## Computed defect formation energy and maximum gap near the Fermi level for a set of point defects in crystals that contain germanium

For 8 point defects in crystals that contain germanium, the table gives the defect formation energy and maximum gap near the Fermi level as calculated with LDA. The calculations were run in VASP.

```
crystal     crystal structure                                               defect  defect formation energy (eV)  max. gap near the Fermi level (eV)
Si2Ge                    P3m1    Si-on-Ge antisite (site 2 of 4), cell of 48 atoms                           0.0                                0.40
Si5Ge                    C2/m                    Li interstitial, cell of 37 atoms                           0.0                                0.23
GeSeS                       –                  Se vacancy, sheet, cell of 35 atoms                           0.1                                0.23
Tl4GeSnF12              P-3m1                    Tl interstitial, cell of 37 atoms                           2.2                                1.59
Mg2TiGeO6                  R3                    Cu interstitial, cell of 41 atoms                           4.1                                1.23
SiGe2SnO8                C2/m  O vacancy (next to 2 Ge and 1 Sn), cell of 35 atoms                           4.6                                2.53
Ga3InGeO8                  Cm            O vacancy (site 2 of 8), cell of 25 atoms                           4.7                                1.95
Ge4SN4O                    Cm           Ge vacancy (4-fold site), cell of 29 atoms                          10.7                                2.05
```

Among the crystals, 4 contain oxygen. Their mean maximum gap near the Fermi level is 1.94 eV, compared with 0.61 eV for the remaining ones. The maximum gap near the Fermi level mostly follows the defect formation energy, so that a higher defect formation energy tends to come with a larger maximum gap near the Fermi level. One exception is the Se vacancy in GeSeS compared with the Si-on-Ge antisite in Si2Ge: its defect formation energy is higher, 0.1 eV against 0.0 eV, but its maximum gap near the Fermi level of 0.23 eV is smaller than the 0.40 eV of the Si-on-Ge antisite in Si2Ge. Defect energies in this workflow are for neutral defects, where atoms are exchanged with the pure elements.